For 15 crystals that contain yttrium, the band gap and effective electron mass were calculated with rSCAN, using VASP, and are collected in the table. The crystal structures had been relaxed beforehand with r2SCAN. No calculation is involved in the mean atomic mass, which is fixed by the formula.

```
crystal	band gap (eV)	electron mass (mₑ)	mean atomic mass (u)
Y3In2N5 (Immm)	1.27	0.175	56.6
Y3Sc2AlN6 (Cm)	0.71	0.253	39.0
YSc4AlN6 (Cm)	0.53	0.254	31.6
YSc4GaN6 (Cm)	0.69	0.277	35.2
YScGaN3 (Imm2)	1.34	0.388	40.9
YScInN3 (Imm2)	1.60	0.425	48.5
YScBN3 (Imm2)	1.09	0.432	31.1
YScAlInN4 (Cm)	1.85	0.456	41.5
YZrNO2 (Pmma)	1.29	0.475	45.2
Y2ScInO6 (R3)	4.47	0.488	43.4
Y2MgO4 (I4/mmm)	3.61	0.524	38.0
YBiO3 (P-3m1)	2.51	0.568	69.2
YAgO2 (R-3m)	2.86	0.616	57.2
LaYCu2O4 (P2/m)	2.62	0.676	52.4
YAlO3 (Cm)	2.80	0.791	32.8
```

Y2ScInO6 shows the largest band gap of the table and YSc4AlN6 the smallest. In general, the effective electron mass is larger where the band gap is larger.

Not all crystals follow this pattern. For Y2ScInO6, the band gap is 4.47 eV and thus larger than the 2.62 eV of LaYCu2O4, while the effective electron mass of Y2ScInO6 (0.488 mₑ) is smaller than that of LaYCu2O4 (0.676 mₑ). A second departure is seen between Y3In2N5 and YSc4GaN6. The band gap is larger for Y3In2N5 (1.27 eV) than for YSc4GaN6 (0.69 eV), whereas the effective electron mass is smaller for Y3In2N5 (0.175 mₑ) than for YSc4GaN6 (0.277 mₑ). The 9 crystals that contain nitrogen have a mean band gap of 1.15 eV, against 3.15 eV for the remaining crystals.